Calculations with PBE in VASP gave the work function and density of states near the Fermi level of 17 films with (001) faces, which are listed in the table. Before these calculations, all structures were relaxed with PBEsol.

| crystal | crystal structure | film | work function (eV) | DOS within 0.2 eV of the Fermi level (states/eV per atom) |
|---|---|---|---|---|
| Cd3Cu2O5(001) | – | 12 Å, Cu at the surface | 5.9 | 0.7 |
| CuSe2(001) | Pa-3 | 6.1 Å | 5.2 | 0.9 |
| Ni(001) | fcc | 5.2 Å | 4.9 | 1.6 |
| Ta3Pt2Si2Ge2(001) | – | 13 Å, Pt at the surface | 4.8 | 0.6 |
| VO2(001) | P4_2/mnm | 5.6 Å | 4.8 | 0.5 |
| Ta2V(001) | Fmmm | 19.9 Å | 4.8 | 1.4 |
| PtSi(001) | Pnma | 14.8 Å | 4.7 | 0.3 |
| Co(001) | fcc | 10.4 Å | 4.6 | 1.1 |
| AlMoB(001) | Cmcm | 10.8 Å | 4.3 | 0.4 |
| PtRu2(001) | Immm | 4.1 Å | 4.2 | 1.7 |
| HfTiSi4(001) | P2/c | 6.3 Å | 4.2 | 0.4 |
| TiCu(001) | P4/nmm | 5.8 Å | 4.2 | 2.3 |
| BaNi2As2(001) | C2/m | 11.7 Å | 4.1 | 0.7 |
| TiSi(001) | Pnma | 12.4 Å | 4.1 | 0.8 |
| Ti2Si3Ge(001) | P2/c | 8.6 Å | 3.8 | 0.7 |
| Ti4VCN4(001) | Immm | 7.4 Å | 3.2 | 0.6 |
| LaAl4Co(001) | Pmma | 20.8 Å | 3.1 | 0.3 |

Knowing the work function of a crystal here gave no clear indication of its density of states near the Fermi level. The mean work function was 5.1 eV for the 3 crystals that contain copper and 4.3 eV for the rest.